Density, transverse speed of sound, estimated Vickers hardness and bulk modulus in a set of crystals of two elements

Here I have collected density, transverse speed of sound, estimated Vickers hardness and bulk modulus for 7 crystals of two elements. All values were calculated with vdW-DF-C09, using SIESTA.

\begin{tabular}{lrrrrr}
\hline
crystal & structure & density (g/cm³) & transverse speed of sound (km/s) & estimated Vickers hardness (GPa) & bulk modulus (GPa) \\
\hline
BP & wurtzite & 2.9 & 7.3 & 23.7 & 164.97 \\
SiGe & zinc blende & 3.8 & 3.8 & 8.4 & 77.40 \\
GaP & wurtzite & 4.0 & 3.5 & 7.4 & 78.81 \\
Ge3C & P3m1 & 5.4 & 3.0 & 7.2 & 85.47 \\
AlP & wurtzite & 2.3 & 4.3 & 6.4 & 82.63 \\
SiSn & zinc blende & 4.4 & 2.8 & 5.3 & 55.13 \\
InP & wurtzite & 4.6 & 2.5 & 4.5 & 64.20 \\
\hline
\end{tabular}

There is a tendency for the density to go down as the transverse speed of sound goes up, with some exceptions. The tendency does not hold for BP and AlP. Although BP has the higher transverse speed of sound, 7.3 km/s compared with 4.3 km/s, its density of 2.9 g/cm³ is higher than the 2.3 g/cm³ of AlP. BP has the highest transverse speed of sound here, at 7.3 km/s, and InP the lowest, at 2.5 km/s. The series BP 7.3 km/s, AlP 4.3 km/s, GaP 3.5 km/s, InP 2.5 km/s shows the transverse speed of sound decreasing with each step down the group.